Computed formation energy, minimum direct gap and lattice parameter a in crystals of space group P4mm

The table below lists the formation energy, minimum direct gap and lattice parameter a of 13 crystals of space group P4mm, which I calculated with PBE+D3(BJ) in the unnamed plane-wave code.

```
crystal    formation energy (eV/atom)  minimum direct gap (eV)  a (Å)
KBiO2                         -1.2391                      1.2   4.26
MgSnO2                        -1.7776                      2.0   3.86
MgTiO3                        -2.7637                      3.2   3.70
NaBiO2                        -1.2788                      1.3   4.12
Zn3Pb5O8                      -1.0758                      0.8   4.01
LuCuCl2F2                     -2.2469                      1.8   3.66
MgZrO3                        -2.8075                      2.9   3.89
ZrZnBr2O2                     -1.9126                      1.6   3.62
LiBiO2                        -1.4889                      1.7   3.94
LaBiI2O2                      -2.0630                      1.9   4.08
SrZrBr2O2                     -2.7117                      2.2   3.77
MgGeO3                        -1.9086                      2.4   3.49
Mg3Sn5O8                      -1.6788                      1.3   3.91
```

If I compare two crystals from the table, the one with the higher formation energy more often than not has the smaller minimum direct gap. I would point to MgGeO3 and LuCuCl2F2 as a case that goes against this. Although MgGeO3 has the higher formation energy (-1.9086 eV/atom, compared with -2.2469 eV/atom), its minimum direct gap (2.4 eV) is larger than that of LuCuCl2F2 (1.8 eV).

The minimum direct gap drops steadily along LiBiO2 1.7 eV, NaBiO2 1.3 eV, KBiO2 1.2 eV, as the changing element moves down its group. The minimum direct gap ranges from 0.8 eV for Zn3Pb5O8 up to 3.2 eV for MgTiO3. Among the 5 crystals that contain magnesium, the minimum direct gap averages 2.4 eV. Among the others it averages 1.6 eV.